For 6 point defects in crystals that contain copper, the maximum shift of a host atom, outward shift of the neighbours and maximum atomic spin moment were calculated with PBEsol in Quantum ESPRESSO and are given below.

```
crystal,crystal structure,defect,max. shift of a host atom (Å),mean outward shift of neighbours (Å),max. spin moment of an atom (μB)
InCuO2,P6_3/mmc,"Cu vacancy, cell of 31 atoms",0.16,0.080,0.11
Ba2CuClO2,R-3m,"Cu vacancy, cell of 23 atoms",0.30,0.298,0.16
Al3CoCu2,P4/mmm,"Cu vacancy, cell of 23 atoms",0.08,-0.040,0.57
NiCuPt,half-Heusler,"Pt vacancy, cell of 23 atoms",0.77,-0.771,0.95
CoNiCu,I4mm,"Co vacancy, cell of 26 atoms",0.06,-0.015,1.76
CrCuS2,R3m,"S-on-Cu antisite, cell of 28 atoms",0.33,0.139,2.53
```

In the table, the Cu vacancy in InCuO2 has the smallest maximum atomic spin moment, 0.11 μB, and the S-on-Cu antisite in CrCuS2 the largest, 2.53 μB. Maximum atomic spin moment and outward shift of the neighbours show no consistent trend with respect to each other here.